Computed elastic constant C13, minimum optical phonon frequency and Young's modulus for crystals that contain tantalum

We calculated the elastic constant C13, minimum optical phonon frequency and Young's modulus of 6 crystals that contain tantalum. The method was PET-OMat-S. The calculations ran in UPET.

```
crystal  structure  C13 (GPa)  min. optical phonon at Γ (cm⁻¹)  Young's modulus (GPa)
Zr2TaC    P6_3/mmc         81                            37.72                  145.2
Ta3V3N4       P4mm        174                            40.66                  256.1
TaW4N5       P-6m2        262                            47.22                  358.8
ZrTaInC      P-6m2         88                            52.77                  204.7
HfTaVC3      P-3m1        159                            73.17                  452.4
TiTaW2        P4mm        155                           106.00                  157.8
```

As a rule, a higher Young's modulus goes with a higher elastic constant C13 in this table. Not every pair follows the trend. For ZrTaInC, the Young's modulus is 204.7 GPa and the elastic constant C13 is 88 GPa. For TiTaW2, they are 157.8 GPa and 155 GPa. So ZrTaInC has the higher Young's modulus but the lower elastic constant C13.